Crystals that contain nickel compared by maximum atomic spin moments

We calculated the maximum atomic spin moments for 14 crystals that contain nickel with r2SCAN in VASP, and the results are listed below. The crystal structures themselves come from an earlier relaxation with PBE+U, a separate method. You do not need a calculation for the mean atomic mass: it comes straight from the formula.

```
crystal               mean atomic mass (u)  max. spin moment of an atom (μB)
Sr3YNiO6 (R-3c)                         46                              1.04
InNiHgO4 (Imma)                         63                              1.04
Li2CoNiO4 (Imma)                        24                              1.09
NaNiTeO4 (Imma)                         39                              1.67
Na2NiGe2O6 (Fdd2)                       31                              1.67
K2NiAs2O7 (P2_12_12)                    33                              1.69
ZnNiSiO4 (Pnma)                         31                              1.70
SrNi2Bi2O7 (C2)                         61                              1.86
YCo3Ni4O12 (Im-3)                       35                              1.91
Sr3CrNiO6 (R-3c)                        43                              1.99
LuNi2F8 (I-42m)                         40                              2.01
Ca3CrNiO6 (C2/c)                        30                              2.80
K3Mn2NiO6 (P-1)                         32                              3.65
Mn5Cr5Ni2O16 (Cm)                       32                              4.43
```

The crystals that contain chromium, 3 in all, have a mean maximum atomic spin moment of 3.07 μB, while the other crystals have a mean of 1.76 μB. The mean atomic mass does not follow the maximum atomic spin moment in any clear way for these crystals. These results don't tell us which crystals can be made in practice. Some of the crystals here exist only on paper.